## Crystals of space group P4/mmm that contain manganese: calculated elastic constant C33, mean nearest-neighbour distance and elastic constant C13

The elastic constant C33, mean nearest-neighbour distance and elastic constant C13 reported here for 8 crystals of space group P4/mmm that contain manganese are calculated values. I obtained them with PET-OMat-S, as implemented in UPET, and list them in the table.

| crystal | C33 (GPa) | mean nearest-neighbour distance (Å) | C13 (GPa) |
|---|---|---|---|
| Li3Mn | 31.3 | 2.80 | 11.7 |
| Mn3Zn2In | 90.8 | 2.68 | 74.9 |
| Mn6GePb | 143.3 | 2.57 | 81.5 |
| Mn2PdRh | 193.1 | 2.66 | 93.9 |
| Mn3Co | 151.5 | 2.49 | 114.5 |
| MnFe6Co | 240.5 | 2.45 | 123.9 |
| Mn2NiPd | 175.1 | 2.58 | 132.6 |
| Mn4FeNi5 | 189.2 | 2.51 | 155.8 |

The mean nearest-neighbour distance ranges from 2.45 Å for MnFe6Co to 2.80 Å for Li3Mn. I observe a general tendency for the elastic constant C13 to be lower in crystals whose mean nearest-neighbour distance is larger, with some exceptions. An exception is Mn2NiPd: its mean nearest-neighbour distance of 2.58 Å is larger than that of Mn3Co (2.49 Å), but its elastic constant C13 is higher, 132.6 GPa compared with 114.5 GPa.